The values of band gaps in this table are calculated, not measured. They come from PBEsol runs in FLEUR for 6 crystals that contain iodine. Structures were relaxed beforehand with rev-vdW-DF2. Unlike the other columns, the mean atomic mass follows directly from the formula. The band gaps here come from PBEsol. Such values are usually smaller than measured ones.

| crystal | band gap (eV) | mean atomic mass (u) |
|---|---|---|
| GeI2 (CdI2 type) | 1.8 | 108.81 |
| PbIF (P4/nmm) | 1.7 | 117.70 |
| GePbI2Br2 (R-3m) | 1.3 | 115.57 |
| PbIBr (P3m1) | 2.3 | 138.00 |
| GePbI2Cl2 (R-3m) | 1.2 | 100.75 |
| In2PI (P-6m2) | 0.8 | 96.88 |

Sorting by mean atomic mass roughly sorts by band gap in the same direction. The match is not exact. Compare PbIF with GeI2. The mean atomic mass of PbIF is higher, at 117.70 u versus 108.81 u. Its band gap, at 1.7 eV versus 1.8 eV, is smaller all the same. PbIBr has the largest band gap in the table, at 2.3 eV. In2PI has the smallest, at 0.8 eV.